This table reports calculated density of states near the Fermi level, mean nearest-neighbour distance, work function and surface energy for 11 films that contain tungsten. The calculations used PBEsol in the unnamed plane-wave code.

| crystal | crystal structure | film | DOS within 0.2 eV of the Fermi level (states/eV per atom) | mean nearest-neighbour distance (Å) | work function (eV) | surface energy (J/m²) |
|---|---|---|---|---|---|---|
| TaW(100) | Cmmm | 8.0 Å | 0.987 | 2.6676 | 4.101 | 3.70 |
| TaWMo(100) | Fmm2 | 6.4 Å | 1.338 | 2.5858 | 4.115 | 3.88 |
| WMoN2(11-20) | P3m1 | 8.7 Å | 0.554 | 1.9786 | 4.236 | 1.53 |
| NbWSi2C4(11-20) | P3m1 | 7.8 Å | 0.244 | 1.8989 | 4.308 | 2.07 |
| Al4CuW(110) | Cmme | 4.5 Å | 0.594 | 2.4957 | 4.365 | 1.55 |
| NiW(110) | P4/mmm | 9.4 Å | 0.901 | 2.5450 | 4.489 | 3.11 |
| MnCo2WP2(100) | Pmn2_1 | 5.3 Å | 0.994 | 2.2467 | 4.821 | 2.64 |
| Ta2NbWMo2(010) | Cmm2 | 6.9 Å | 0.953 | 2.7229 | 4.829 | 2.95 |
| WGe2(101) | I4/mmm | 12.3 Å | 0.404 | 2.6399 | 4.843 | 1.70 |
| TiW7(010) | Cmmm | 11.2 Å | 0.786 | 2.6833 | 4.848 | 3.40 |
| W4Mo(010) | Fmmm | 6.7 Å | 0.919 | 2.6641 | 4.944 | 3.59 |

A higher surface energy generally goes with a higher density of states near the Fermi level in this set. Comparing TiW7(010) with MnCo2WP2(100) gives a counterexample. The surface energy of TiW7(010) (3.40 J/m²) exceeds that of MnCo2WP2(100) (2.64 J/m²), while the density of states near the Fermi level of TiW7(010) (0.786 states/eV per atom) is lower than that of MnCo2WP2(100) (0.994 states/eV per atom). The 3 crystals that contain tantalum have a mean surface energy of 3.51 J/m², the others one of 2.45 J/m².